Calculated density of states near the Fermi level and work function for films with (111) faces

Each row gives density of states near the Fermi level and work function for one of 9 films with (111) faces. The numbers were calculated with WC, using GPAW. Structure relaxation was done separately, with PBEsol.

\begin{tabular}{lrrrr}
\hline
crystal & crystal structure & film & DOS within 0.2 eV of the Fermi level (states/eV per atom) & work function (eV) \\
\hline
VZn3(111) & Cu3Au type & 8.7 Å & 1.05 & 4.4 \\
PtSn2(111) & – & 11 Å, Sn at the surface & 0.41 & 4.2 \\
TaCo3(111) & Cu3Au type & 6.2 Å & 1.72 & 5.1 \\
AuPt2(111) & – & 14 Å, Au at the surface & 1.23 & 5.4 \\
Pd(111) & fcc & 17.9 Å & 2.13 & 5.3 \\
In2Pt3Sn4(111) & – & 11 Å, In at the surface & 0.45 & 4.2 \\
Co(111) & fcc & 8.0 Å & 0.81 & 4.0 \\
NiCu3(111) & Cu3Au type & 8.2 Å & 0.51 & 5.0 \\
Al3Rh(111) & Cu3Au type & 17.7 Å & 0.28 & 4.3 \\
\hline
\end{tabular}

Where the density of states near the Fermi level is higher, the work function is usually larger too. An example against the trend: Co(111) has a density of states near the Fermi level of 0.81 states/eV per atom, Al3Rh(111) one of 0.28 states/eV per atom. The work function of Co(111) is 4.0 eV, which is smaller than 4.3 eV for Al3Rh(111). Of all entries, Pd(111) has the highest density of states near the Fermi level, 2.13 states/eV per atom. Al3Rh(111) has the lowest one, 0.28 states/eV per atom.